# Volumes per atom across crystals that contain nickel, computed values

The values in the table are computed ones: the volumes per atom of 13 crystals that contain nickel, from PBE runs in VASP 6.6.1. The mean atomic mass is included for reference and is simply worked out from the formula of each crystal.

| crystal | structure | mean atomic mass (u) | volume per atom (Å³) |
|---|---|---|---|
| Mg2MnNi | P6_3cm | 40.56 | 16.3 |
| MnAl2Ni | P4/mmm | 41.90 | 12.6 |
| Ce2ZrNiO6 | Fm-3m | 52.62 | 12.8 |
| Al4Ni15Ge | P4/mmm | 53.05 | 11.3 |
| Sc2Co2Ni | Cmce | 53.29 | 15.1 |
| CoNiSi2As2 | R3m | 53.94 | 14.9 |
| Al8Ni2Cu4IrRu | Immm | 55.04 | 13.1 |
| HoZn4Al4Ni4 | I4/mmm | 59.17 | 14.2 |
| Ba3Ni4Si4Ge12 | I4/mmm | 70.90 | 19.6 |
| InNi2As | Pmn2_1 | 76.78 | 15.5 |
| ZnInNiSn | P3m1 | 89.40 | 19.7 |
| CoNiTe2 | P-3m1 | 93.21 | 18.1 |
| Lu4Ga12Ni | Im-3m | 93.84 | 18.1 |

Among these crystals, Al4Ni15Ge has the smallest volume per atom, 11.3 Å³, while ZnInNiSn has the largest volume per atom, 19.7 Å³. There is a tendency in the table: a higher mean atomic mass mostly comes with a larger volume per atom. Compare Al8Ni2Cu4IrRu with Mg2MnNi. Although Al8Ni2Cu4IrRu has a higher mean atomic mass (55.04 u versus 40.56 u), its volume per atom is smaller (13.1 Å³ versus 16.3 Å³). For Al4Ni15Ge the mean atomic mass is 53.05 u, for CoNiSi2As2 it is 53.94 u, almost the same. Their volume per atom, on the other hand, is 11.3 Å³ and 14.9 Å³. With PBE, calculated volumes usually come out a little larger than measured, so the densities are a little too low.